### Table of distance to the site's neighbours and change in volume per atom: point defects in crystals that contain gallium

For 10 point defects in crystals that contain gallium, distance to the site's neighbours and change in volume per atom were calculated with LDA in VASP 6.6.1, and the table gives the results.

| crystal | crystal structure | defect | mean distance to neighbours (Å) | change in volume (%) |
|---|---|---|---|---|
| Al5GaSb6 | P3m1 | Sn-doped, cell of 36 atoms | 2.8369 | 1.56 |
| Ga2InSb3 | I-4m2 | Al-doped, cell of 30 atoms | 2.6499 | -1.09 |
| Ga3In2Sb2As3 | R3m | 16.7% S | 2.5050 | 0.24 |
| Al4GaAs5 | Imm2 | 10% Ge | 2.4277 | 0.35 |
| Al3Ga3As5P | P3m1 | Ge-doped, cell of 48 atoms | 2.4068 | 0.05 |
| GaAs | wurtzite | P-doped, cell of 36 atoms | 2.3603 | -0.70 |
| Al2Ga2PN3 | Pm | O-doped, cell of 32 atoms | 2.1444 | 1.35 |
| GaAlN2 | P3m1 | 12.5% Sn | 2.0939 | 2.96 |
| GaN | Cmc2_1 | Mg-doped, +1.2% biaxial strain in the (11-20) plane, cell of 32 atoms | 2.0370 | 0.12 |
| ScAl2Ga3N6 | P3m1 | Ge-doped, cell of 36 atoms | 1.8841 | 0.41 |

At the ends of the change in volume per atom range stand Al-doped Ga2InSb3, with -1.09 %, and GaAlN2 with 12.5% Sn, with 2.96 %. In these data, distance to the site's neighbours does not follow change in volume per atom in any clear way.